### Table of lattice parameter a, band gap and density for crystals of space group P6_3/mmc that contain gallium

For 6 crystals of space group P6_3/mmc that contain gallium, we calculated the lattice parameter a, band gap and density with vdW-DF-C09, using SIESTA. The results are collected in the table below. We include the mean atomic mass for reference. It is obtained from the formula, not computed.

```
crystal  a (Å)  band gap (eV)  mean atomic mass (u)  density (g/cm³)
GaS       3.60            1.5                    51              3.9
LiGaO2    3.01            2.6                    27              4.1
GaSe      3.78            0.8                    74              5.1
SrGaSn    4.59            0.0                    92              5.5
Ti2Ga     4.50            0.0                    55              5.8
LaGaAu    4.63            0.0                   135              9.8
```

The lattice parameter a and the band gap largely run against each other here: a larger lattice parameter a usually comes with a smaller band gap.